## Band gaps across crystals that contain yttrium

Band gaps, calculated with optB86b-vdW in VASP 6.6.1, for 8 crystals that contain yttrium. Values are below. Crystal structures: relaxed with PBEsol first. The values here were calculated on those. Mean atomic mass was taken from the chemical formula. No calculation involved.

```
crystal           mean atomic mass (u)  band gap (eV)
YScBN3 (I4mm)                    31.12          0.000
YAs (rock salt)                  81.91          0.000
Y2MnCoO6 (P-6m2)                 38.77          0.000
Y3InN4 (I4/mmm)                  54.70          0.898
YScGaN3 (I4mm)                   40.93          0.697
YN (rock salt)                   51.46          0.146
YScAlN3 (I4mm)                   33.81          0.365
YP (rock salt)                   59.94          0.000
```

Average band gap: 0.421 eV over the 5 crystals that contain nitrogen, 0.000 eV over all others. Checked mean atomic mass against band gap. No clear relation in this set.